# Defect formation energy, outward shift of the neighbours and maximum shift of a host atom of point defects in crystals that contain lead

The numbers below are calculated, not measured. They give defect formation energy, outward shift of the neighbours and maximum shift of a host atom for 11 point defects in crystals that contain lead, from PBEsol runs in VASP 6.6.1.

```
crystal      crystal structure                                                     defect  defect formation energy (eV)  mean outward shift of neighbours (Å)  max. shift of a host atom (Å)
Al2SnPbO6                   R3                 Al vacancy (site 2 of 2), cell of 39 atoms                           7.5                                 0.196                           0.56
ScNbPb2O6                 Amm2                               Pb vacancy, cell of 29 atoms                           4.1                                 0.239                           0.67
Si4Ge5Pb                   R3m                 Ge vacancy (site 4 of 5), cell of 29 atoms                           2.4                                -0.601                           1.92
SnPbSeS                    R3m                               Se vacancy, cell of 27 atoms                           2.2                                -0.099                           0.26
MgSn2Pb3Se6               P3m1                 Se vacancy (site 5 of 6), cell of 35 atoms                           2.1                                -0.122                           0.16
HgPb3Te3Se                Amm2       Te vacancy (next to 2 Hg and 4 Pb), cell of 31 atoms                           1.4                                 0.301                           0.92
PdPb2                   I4/mcm                               Pb vacancy, cell of 23 atoms                           1.1                                -0.032                           0.23
Na2Li4HgPb              P4/mmm                        Li-on-Hg antisite, cell of 32 atoms                           1.0                                 0.076                           0.13
SiPb3C2                      –  Si-on-Pb antisite (next to 1 Si), sheet, cell of 24 atoms                           0.9                                -0.012                           0.44
Na2CdPb                  F-43m                        Pb-on-Cd antisite, cell of 32 atoms                           0.3                                 0.094                           0.13
PbSnS2                    Pmmm          Sn-on-Pb antisite (site 1 of 2), cell of 24 atoms                           0.2                                -0.047                           0.05
```

The Sn-on-Pb antisite in PbSnS2 has the smallest maximum shift of a host atom here, 0.05 Å. At the other end is the Ge vacancy in Si4Ge5Pb, with 1.92 Å. Defect formation energy and maximum shift of a host atom tend to go together. Where the defect formation energy is higher, the maximum shift of a host atom is usually larger too. The Se vacancy in MgSn2Pb3Se6 and the Si-on-Pb antisite in SiPb3C2 go against this. The Se vacancy in MgSn2Pb3Se6 has the higher defect formation energy of the two (2.1 eV against 0.9 eV), but its maximum shift of a host atom is smaller: 0.16 Å against 0.44 Å.

All defects here are neutral, and the energies refer to exchange of atoms with the pure elements.